The numbers below are calculated, not measured. They give lattice parameter a, density and Fermi velocity for 16 crystals of space group P-6m2 that contain nitrogen, from PBE runs in CP2K. The mean atomic mass only depends on the formula. It isn't one of the calculated values.

```
crystal  a (Å)  mean atomic mass (u)  density (g/cm³)  mean Fermi velocity (×10⁵ m/s)
HfTaN2    3.03                 96.86            14.58                           4.968
WMoN2     2.86                 76.95            12.48                           6.094
TaMoN2    2.91                 76.23            12.03                           4.644
TaNbN2    2.95                 75.47            11.52                           4.381
TiWN2     2.88                 64.93            10.91                           2.312
TiTaN2    2.96                 64.21            10.51                           2.504
ZrHfN2    3.17                 74.43            10.35                           4.624
HfTiN2    3.05                 63.59             9.95                           4.010
ZrNbN2    3.08                 53.04             7.66                           4.265
TiPbN2    3.89                 70.77             7.43                           3.055
TiNbN2    2.96                 42.20             6.88                           3.636
ZrCrN2    2.92                 42.81             6.86                           1.613
ZrVN2     2.99                 42.55             6.77                           2.989
Ti2IN     3.27                 59.16             6.17                           2.211
TiCrN2    3.40                 31.97             5.10                           2.199
SrTiN2    3.99                 40.88             4.17                           2.256
```

Fermi velocity and density tend to go together. Where the Fermi velocity is higher, the density is usually higher too. Compare ZrNbN2 with TiWN2. ZrNbN2 has a higher Fermi velocity (4.265 ×10⁵ m/s against 2.312 ×10⁵ m/s). Its density, though, is lower: 7.66 g/cm³ against 10.91 g/cm³. TiNbN2 does not follow the tendency either, compared with TiTaN2. Its Fermi velocity is higher, at 3.636 ×10⁵ m/s against 2.504 ×10⁵ m/s. Its density is lower, though, at 6.88 g/cm³ against 10.51 g/cm³.